For 12 sheets that contain aluminium, we calculated the energy above the bulk and layer spacing with MACE-MPA-0+D3(BJ), using MACE. The results are collected in the table below.

| crystal | form | energy above the bulk (J/m²) | layer spacing (Å) |
|---|---|---|---|
| AlSe | 4 layers | 0.288 | 5.58 |
| AlHO2 | 4 layers | 1.092 | 5.99 |
| ScAlO3 | 2 layers | 1.195 | 6.73 |
| Al2GaTe3 | 2 layers | 0.275 | 7.65 |
| Al2SeS | 4 layers | 0.161 | 7.99 |
| Al2TeSe | 2 layers | 0.253 | 8.21 |
| Al2GaInTeSe3 | 4 layers | 0.255 | 8.21 |
| AlIn2Se3 | 2 layers | 0.249 | 8.52 |
| AlInS3 | 2 layers | 0.322 | 8.73 |
| AlBiS3 | 2 layers | 0.302 | 9.21 |
| Al2Si4O11 | 2 layers | 0.232 | 9.33 |
| ZnAl2S4 | 2 layers | 0.637 | 11.70 |

The values of the energy above the bulk span a range between Al2SeS, at 0.161 J/m², and ScAlO3, at 1.195 J/m². Within this table, the energy above the bulk and the layer spacing show no clear relation. The 3 crystals that contain oxygen have a mean energy above the bulk of 0.840 J/m², the others one of 0.305 J/m².